**Crystals of space group P-6m2: calculated shear modulus, basal-plane phonon-limited resistivity at 300 K and elastic constant C11**

We used the unnamed code with PBEsol to calculate the shear modulus, basal-plane phonon-limited resistivity at 300 K and elastic constant C11 of 10 crystals of space group P-6m2, and the table summarizes what came out.

| crystal | shear modulus (GPa) | basal-plane phonon-limited resistivity at 300 K (μΩ cm) | C11 (GPa) |
|---|---|---|---|
| SrCdSi | 30.1 | 51.8 | 113.1 |
| AlCu6Rh | 58.6 | 13.7 | 260.1 |
| VRuGe | 70.3 | 48.4 | 392.5 |
| NbRuGe | 93.4 | 30.4 | 410.3 |
| TaRuGe | 94.5 | 29.4 | 421.5 |
| Mo2AsP | 129.3 | 14.5 | 326.6 |
| Mo2BAs | 138.4 | 23.8 | 349.9 |
| ZrHfN2 | 162.6 | 27.6 | 523.8 |
| TiTaN2 | 180.4 | 31.0 | 616.3 |
| Ta3MoN4 | 223.7 | 27.0 | 660.1 |

Of all the crystals listed, SrCdSi has the highest basal-plane phonon-limited resistivity at 300 K (51.8 μΩ cm) and AlCu6Rh the lowest (13.7 μΩ cm). No consistent trend links the basal-plane phonon-limited resistivity at 300 K to the shear modulus in these data. Taken as a group, the 3 crystals that contain molybdenum average 21.8 μΩ cm in basal-plane phonon-limited resistivity at 300 K, against 33.2 μΩ cm for all other entries.